Each of the 7 crystals that contain scandium in this table has its Poisson's ratio, longitudinal speed of sound and transverse speed of sound from a SevenNet-0 calculation run in SevenNet.

| crystal | structure | Poisson's ratio | longitudinal speed of sound (km/s) | transverse speed of sound (km/s) |
|---|---|---|---|---|
| ScN | rock salt | 0.264 | 8.560 | 4.8 |
| LuScAl2Se6 | P2_1/c | 0.324 | 4.054 | 2.1 |
| ScInN2 | P-4m2 | 0.338 | 6.139 | 3.0 |
| LiScBi2O7 | C2 | 0.329 | 4.237 | 2.1 |
| Y2Sc4AlIn3N10 | C2 | 0.295 | 6.933 | 3.7 |
| YSc4N5 | R-3m | 0.274 | 8.388 | 4.7 |
| Sc6InBiN8 | C2/m | 0.288 | 7.534 | 4.1 |

Where the transverse speed of sound is higher, the longitudinal speed of sound is usually higher too. At the top stands ScN, whose longitudinal speed of sound of 8.560 km/s is the highest in the table. At the other end lies LuScAl2Se6, at 4.054 km/s.